For 13 crystals of space group C2, we calculate the longitudinal speed of sound and formation energy with PET-MAD-S 1.6, running the calculations in UPET 0.3.1, and collect the results in the table below.

| crystal | longitudinal speed of sound (km/s) | formation energy (eV/atom) |
|---|---|---|
| Mg10TlCd | 4.309 | -0.03 |
| GeSn3F8 | 2.275 | -2.35 |
| In5As2P3 | 4.388 | -0.38 |
| Mg10AlTl | 4.693 | 0.00 |
| Mg2ZnCd2HgTe6 | 3.285 | -0.69 |
| Ga2In4Sb3As2P | 4.003 | -0.29 |
| ZnCdCu4Sn2S8 | 4.721 | -0.57 |
| Mg10GaTl | 4.321 | -0.02 |
| AlGa2In3Sb4P2 | 4.182 | -0.27 |
| Cd2Hg3Te4Se | 2.865 | -0.38 |
| Mg10InTl | 4.341 | -0.04 |
| Ta2Nb2PN3 | 6.853 | -0.99 |
| Cu4SiSn3P8 | 4.869 | -0.05 |

Knowing the formation energy of a crystal here tells us little about its longitudinal speed of sound. The 5 crystals that contain phosphorus have a mean longitudinal speed of sound of 4.859 km/s, while the others average 3.851 km/s.

Between GeSn3F8, at 2.275 km/s, and Ta2Nb2PN3, at 6.853 km/s, lie the longitudinal speeds of sound of all the other crystals. In the series Mg10AlTl 4.693 km/s, Mg10GaTl 4.321 km/s, Mg10InTl 4.341 km/s, only one element changes, moving down a group of the periodic table, yet the longitudinal speed of sound neither rises nor falls all the way.